Below are the Debye temperature, shear modulus and mean nearest-neighbour distance of 9 crystals that contain nickel. The values are results of PET-OMat-S calculations carried out with UPET.

```
crystal	elastic Debye temperature (K)	shear modulus (GPa)	mean nearest-neighbour distance (Å)
Co10NiPd (P3m1)	459	90	2.46
NiPt3 (Cu3Au type)	276	75	2.74
Fe3Co3Ni2 (P2/c)	405	63	2.46
NiCu6Pt (P4/mmm)	335	57	2.54
NiAuPd2 (P3m1)	246	42	2.66
CoNiSn (P3m1)	251	30	2.53
LaNiAg (P-62m)	206	23	2.82
NiPtRh2Pb8 (P422)	149	20	2.93
Ni2CuAuSn2 (P-3m1)	169	17	2.64
```

A higher Debye temperature usually goes together with a smaller mean nearest-neighbour distance in this table. NiPt3 has a higher Debye temperature than Ni2CuAuSn2 (276 K against 169 K), but its mean nearest-neighbour distance is larger (2.74 Å against 2.64 Å).